Densities of states near the Fermi level in a set of crystals of space group I4_1/amd

This table holds calculated densities of states near the Fermi level for 6 crystals of space group I4_1/amd. The method was LAK, run in VASP. Structural relaxation was done first, with PBE, not with the method used for the values here. Bear in mind that the mean atomic mass is not a computed value. The formula fixes it.

```
crystal  DOS within 0.2 eV of the Fermi level (states/eV per atom)  mean atomic mass (u)
LaSi2                                                          0.4                  65.0
Mo2P                                                           1.3                  74.3
SrSi2                                                          0.3                  47.9
BaSi2                                                          0.3                  64.5
CaSi2                                                          0.2                  32.1
Ge                                                             0.4                  72.6
```

The density of states near the Fermi level ranges from 0.2 states/eV per atom for CaSi2 to 1.3 states/eV per atom for Mo2P. On the whole, a crystal with a higher density of states near the Fermi level also has a higher mean atomic mass. This is a tendency, not a law.